The bulk modulus, volume per atom and Debye temperature given below were computed for 13 crystals that contain hydrogen at the PBEsol level, with VASP 6.6.1 used for all runs.

| crystal | structure | bulk modulus (GPa) | volume per atom (Å³) | elastic Debye temperature (K) |
|---|---|---|---|---|
| LiNiH2 | P4/mmm | 118.76 | 6.196 | 714.10 |
| Rb3KH4 | Pm-3m | 13.01 | 25.113 | 220.19 |
| Mg2H3F | Imma | 60.47 | 10.307 | 663.19 |
| LuTiH4 | P4/mmm | 119.09 | 8.467 | 461.35 |
| CsH | CsCl type | 14.87 | 25.959 | 182.65 |
| BaSr5H3N3 | P31m | 40.02 | 19.467 | 288.67 |
| SrAl2H2 | P-3m1 | 44.37 | 16.010 | 474.29 |
| SrAsH | R3m | 37.04 | 21.423 | 272.04 |
| K3NaH4 | Pm-3m | 16.46 | 20.186 | 348.51 |
| CsK3H4 | Pm-3m | 13.15 | 24.861 | 237.98 |
| NaHO | P2_1/m | 30.35 | 10.343 | 403.60 |
| Li2HCl | P4/mmm | 34.42 | 13.327 | 574.34 |
| GaHO2 | Pmn2_1 | 161.33 | 7.834 | 720.45 |

A higher bulk modulus mostly goes together with a smaller volume per atom in this table. An exception is found for BaSr5H3N3 and NaHO: BaSr5H3N3 has the higher bulk modulus of the two (40.02 GPa against 30.35 GPa), yet its volume per atom is larger (19.467 Å³ against 10.343 Å³). The highest bulk modulus in the table is found for GaHO2 (161.33 GPa), and the lowest bulk modulus for Rb3KH4 (13.01 GPa). Averaged over the 3 crystals that contain potassium, the bulk modulus comes to 14.21 GPa, while the other crystals give a mean of 66.07 GPa.